# Iron-doped crystals compared by maximum atomic spin moment and distance to the site's neighbours

For 12 iron-doped crystals, the table gives maximum atomic spin moment and distance to the site's neighbours. The values come from rev-vdW-DF2 calculations that I run in VASP 6.6.1.

| crystal | crystal structure | defect | max. spin moment of an atom (μB) | mean distance to neighbours (Å) |
|---|---|---|---|---|
| NiH2O2 | P-3m1 | Fe-doped, cell of 45 atoms | 3.68 | 2.106 |
| Mo2SeS3 | Imm2 | Fe-doped, cell of 24 atoms | 1.71 | 2.413 |
| WMoTeSe3 | P3m1 | Fe-doped, cell of 36 atoms | 1.33 | 2.451 |
| NbMoSe4 | P-6m2 | Fe-doped, cell of 24 atoms | 1.42 | 2.465 |
| WMoTe2S2 | P3m1 | Fe-doped, cell of 24 atoms | 1.86 | 2.510 |
| WMoTe2Se2 | Pm | Fe-doped, cell of 24 atoms | 1.42 | 2.525 |
| IrTe6I3 | R-3c | Fe-doped, cell of 40 atoms | 1.24 | 2.643 |
| Mo4Te6SeS | Pm | Fe-doped, cell of 24 atoms | 1.88 | 2.645 |
| MoTe2 | P6_3/mmc | Fe-doped, −2% biaxial strain in the (0001) plane, cell of 24 atoms | 1.90 | 2.651 |
| TaMoTe4 | P-6m2 | Fe-doped, cell of 24 atoms | 1.61 | 2.652 |
| WMoTe4 | P-6m2 | Fe-doped, cell of 24 atoms | 2.00 | 2.658 |
| HfVTe4 | P2/m | Fe-doped, cell of 24 atoms | 1.51 | 2.667 |

The maximum atomic spin moment ranges from 1.24 μB for Fe-doped IrTe6I3 up to 3.68 μB for Fe-doped NiH2O2. In this table, the maximum atomic spin moment does not follow the distance to the site's neighbours in any clear way. The mean maximum atomic spin moment is 1.64 μB among the crystals that contain tellurium (there are 9) and 2.27 μB among the others.